# Calculated values of volume per atom and density across crystals of space group P6_3/mmc

The table below lists the volume per atom and density of 18 crystals of space group P6_3/mmc, calculated with SevenNet-0 in SevenNet. The calculations do not produce the mean atomic mass, which is determined by the formula of each crystal.

```
crystal  mean atomic mass (u)  volume per atom (Å³)  density (g/cm³)
HfPbO3                  86.74                15.009            9.596
HgTe                   164.09                34.987            7.788
BaTiS3                  56.28                23.562            3.966
BaMg2                   61.98                33.610            3.062
WN2                     70.62                 9.723           12.060
CaMg2                   29.56                28.388            1.729
Ti2InN                  56.14                14.575            6.396
LaCuSn                 107.06                25.319            7.021
V3Ga                    55.64                14.160            6.524
InAuPd                 139.40                18.166           12.742
Na3P                    24.99                23.924            1.734
RbCdBr3                 87.52                35.497            4.094
Rh                     102.91                14.261           11.983
Ta3Sn                  165.39                19.163           14.332
ZnAl3                   36.58                16.334            3.719
Zn3Pt2                 117.26                17.564           11.086
Nb2SnC                  79.13                16.135            8.144
TiHI                    58.59                23.823            4.084
```

On the whole, the density tends to rise with the mean atomic mass. For HgTe and WN2 the pattern is reversed: HgTe has the higher mean atomic mass (164.09 u vs 70.62 u) but the lower density (7.788 g/cm³ vs 12.060 g/cm³). HgTe is the less dense of the two even though its atoms are heavier. The reason is that they take up more room, with a volume per atom of 34.987 Å³ against 9.723 Å³ for WN2. The comparison of BaMg2 with V3Ga also runs counter to the trend. With 61.98 u, BaMg2 has the higher mean atomic mass (the value for V3Ga is 55.64 u), but its density of 3.062 g/cm³ is lower than the 6.524 g/cm³ obtained for V3Ga. Density is the mean atomic mass divided by the volume per atom, so BaMg2 can be less dense than V3Ga despite its heavier atoms. Each atom of BaMg2 occupies 33.610 Å³, compared with 14.160 Å³ for V3Ga. Although the mean atomic mass of HfPbO3 (86.74 u) is close to that of RbCdBr3 (87.52 u), their density differs markedly: 9.596 g/cm³ against 4.094 g/cm³.